**A table of volume per atom and formation energy for crystals of two elements**

Below are the volume per atom and formation energy of 15 crystals of two elements. Each value comes from a PBEsol calculation carried out in VASP.

| crystal | structure | volume per atom (Å³) | formation energy (eV/atom) |
|---|---|---|---|
| Ge3C2 | Imm2 | 13.55 | 0.475 |
| InSn | CsCl type | 26.12 | 0.011 |
| Cd2Co | Fddd | 17.08 | 0.190 |
| YP6 | Pm-3m | 24.71 | 0.856 |
| EuTl2 | P6_3/mmc | 28.52 | -0.395 |
| SiSe2 | P6_222 | 31.39 | -0.161 |
| SrSn2 | P6/mmm | 31.85 | -0.471 |
| AgC6 | P6/mmm | 13.37 | 0.325 |
| Al4Rh3 | Cm | 14.72 | -0.754 |
| SbTe | P6_3/mmc | 37.30 | 0.228 |
| W4Mo3 | C2/m | 15.57 | -0.002 |
| Cd7Pt3 | Im-3m | 20.71 | -0.154 |
| V3B4 | Immm | 8.35 | -0.877 |
| Cr3Pt | Pm-3n | 12.28 | -0.025 |
| ThRh2 | cubic Laves | 17.96 | -0.753 |

Of the crystals in the table, YP6 has the highest formation energy, at 0.856 eV/atom, while V3B4 has the lowest, at -0.877 eV/atom. In this table, the formation energy and the volume per atom show no clear relation to each other.